Below are 8 films that contain aluminium with their electron affinity, band gap and ionisation energy. All values were calculated with PBE using ABINIT. The crystal structures were relaxed with PBEsol before these calculations.

| crystal | crystal structure | film | electron affinity (eV) | band gap (eV) | ionisation energy (eV) |
|---|---|---|---|---|---|
| Al2O3(0001) | R-3c | 6.5 Å | 1.9 | 5.137 | 7.066 |
| Al2Si2O7(001) | C2/c | 4.4 Å | 2.5 | 3.797 | 6.272 |
| AlH3(010) | Pnnm | 3.7 Å | 2.9 | 3.243 | 6.188 |
| AlP(110) | zinc blende | 11.6 Å | 4.5 | 1.244 | 5.736 |
| AlGa2P3(11-20) | P3m1 | 3.9 Å | 3.8 | 1.953 | 5.713 |
| AlN(110) | zinc blende | 9.3 Å | 3.0 | 2.632 | 5.663 |
| Al3InO6(0001) | – | 9 Å, In at the surface | 2.4 | 2.111 | 4.522 |
| Sc5AlN6(10-10) | P31m | 5.4 Å | 2.1 | 0.928 | 3.023 |

At 5.137 eV, the band gap of Al2O3(0001) is the largest band gap here. The smallest band gap is that of Sc5AlN6(10-10), at 0.928 eV. The band gap and the ionisation energy mostly move together, so a larger band gap usually means a higher ionisation energy. AlN(110) doesn't follow this tendency: its band gap is larger than that of AlP(110) (2.632 eV against 1.244 eV), yet its ionisation energy is lower (5.663 eV against 5.736 eV).